Outward shift of the neighbours and density of states near the Fermi level across point defects in crystals that contain gallium

The table below lists 13 point defects in crystals that contain gallium with their outward shift of the neighbours and density of states near the Fermi level, all calculated with PBEsol in VASP 6.6.1.

```
crystal      crystal structure                                                      defect  mean outward shift of neighbours (Å)  DOS within 0.4 eV of the Fermi level (states/eV per atom)
Ti4Al3Ga                  Cmmm  Al vacancy (next to 2 Al, 2 Ga and 8 Ti), cell of 31 atoms                                 -0.02                                                      0.888
Ga2RhRu                Heusler                         Ga-on-Ru antisite, cell of 32 atoms                                  0.10                                                      0.270
GaIn3Sb2As2                 Pm                  In vacancy (site 1 of 3), cell of 31 atoms                                 -0.47                                                      0.227
AlGa4Sb3As2                R3m        Sb vacancy (next to 1 Al and 3 Ga), cell of 29 atoms                                 -0.41                                                      0.165
GaInAsN                   P3m1                                Ga vacancy, cell of 35 atoms                                  0.07                                                      0.161
GaBAsP                    P3m1                           P-on-B antisite, cell of 36 atoms                                  0.28                                                      0.160
AlGa2Sb2P                 P3m1        Sb vacancy (next to 3 Al and 1 Ga), cell of 23 atoms                                 -0.27                                                      0.156
AlGa3AsN3                 P3m1                  Ga vacancy (next to 3 N), cell of 31 atoms                                 -0.06                                                      0.147
Ga3PN2                    P3m1                   N vacancy (site 1 of 4), cell of 35 atoms                                 -0.17                                                      0.143
AlGaAsN                   P3m1                  Ga vacancy (4-fold site), cell of 31 atoms                                 -0.37                                                      0.136
Ga3SbAsP                  P3m1                                Sb vacancy, cell of 23 atoms                                 -0.28                                                      0.122
Ga2AsN                     R3m                                As vacancy, cell of 27 atoms                                 -0.21                                                      0.110
GaAgO2                    R-3m                                 O vacancy, cell of 27 atoms                                 -0.13                                                      0.008
```

There is no clear trend between the outward shift of the neighbours and the density of states near the Fermi level here. The mean outward shift of the neighbours is -0.36 Å among the 4 crystals that contain antimony and -0.06 Å among the others. The In vacancy in GaIn3Sb2As2 sits at the low end with an outward shift of the neighbours of -0.47 Å, and the P-on-B antisite in GaBAsP at the high end with 0.28 Å.